**Crystals that contain copper: mean nearest-neighbour distance, bulk modulus, formation energy and maximum zone-centre phonon frequency without LO shift**

The table below lists the mean nearest-neighbour distance, bulk modulus, formation energy and maximum zone-centre phonon frequency without LO shift of 6 crystals that contain copper, calculated with PBE in VASP.

| crystal | structure | mean nearest-neighbour distance (Å) | bulk modulus (GPa) | formation energy (eV/atom) | max. phonon at Γ, no LO shift (cm⁻¹) |
|---|---|---|---|---|---|
| PdCu3N | Pm-3m | 2.106 | 160.6 | 0.1110 | 574 |
| InCuSe2 | P6_3/mmc | 2.399 | 44.9 | -0.2814 | 308 |
| AlCu | P4/mmm | 2.626 | 108.8 | -0.1535 | 245 |
| Al2CuAg | Pmm2 | 2.682 | 99.1 | -0.0657 | 308 |
| MgCuSn | half-Heusler | 2.705 | 63.6 | -0.1801 | 216 |
| SrCuSb | half-Heusler | 2.953 | 45.9 | -0.5464 | 149 |

Start with the extremes: the formation energy is highest for PdCu3N, at 0.1110 eV/atom, and lowest for SrCuSb, at -0.5464 eV/atom. Crystals with a higher bulk modulus mostly have a higher formation energy as well. Not every pair follows this. For AlCu and Al2CuAg the bulk modulus is 108.8 GPa and 99.1 GPa, and the formation energy is -0.1535 eV/atom and -0.0657 eV/atom, so AlCu has the higher bulk modulus but the lower formation energy.